For 8 point defects in crystals that contain gallium, we report the maximum gap near the Fermi level and defect formation energy as obtained from calculations with r2SCAN, run in VASP.

| crystal | crystal structure | defect | max. gap near the Fermi level (eV) | defect formation energy (eV) |
|---|---|---|---|---|
| Ga2InAs3 | Pm | O interstitial, cell of 25 atoms | 0.5 | -0.96 |
| AlGaIn2As4 | R3m | Al-on-In antisite (site 1 of 2), cell of 32 atoms | 0.5 | -0.55 |
| Al2Ga4As3P3 | Pm | Al-on-Ga antisite (next to 2 As and 2 P), cell of 24 atoms | 1.6 | -0.40 |
| Ga3AsP2 | Cm | Ga-on-As antisite (site 1 of 2), cell of 36 atoms | 1.0 | 2.57 |
| Al5GaAs3P2N | Cm | As vacancy (site 1 of 3), cell of 35 atoms | 0.6 | 3.05 |
| Al2GaIn3N6 | P3m1 | N vacancy (site 2 of 6), cell of 35 atoms | 0.8 | 4.10 |
| AlGa2N3 | Imm2 | N vacancy (next to 1 Al and 3 Ga), cell of 29 atoms | 2.1 | 4.65 |
| Li3AlGa2O6 | C2/m | Ga-on-Li antisite (site 2 of 2), cell of 36 atoms | 3.5 | 6.30 |

As a rule, though not without exceptions, the crystals whose defect formation energy is higher are also those whose maximum gap near the Fermi level is larger. One departure from this trend is the As vacancy in Al5GaAs3P2N: its defect formation energy of 3.05 eV is higher than that of the Al-on-Ga antisite in Al2Ga4As3P3 (-0.40 eV), yet its maximum gap near the Fermi level, 0.6 eV, is smaller than the 1.6 eV of the Al-on-Ga antisite in Al2Ga4As3P3. Averaged over the 5 crystals that contain arsenic, the maximum gap near the Fermi level is 0.8 eV. For the remaining crystals the mean is 2.1 eV. The energies listed for the defects assume that the defects are neutral and that atoms are exchanged with the pure elements.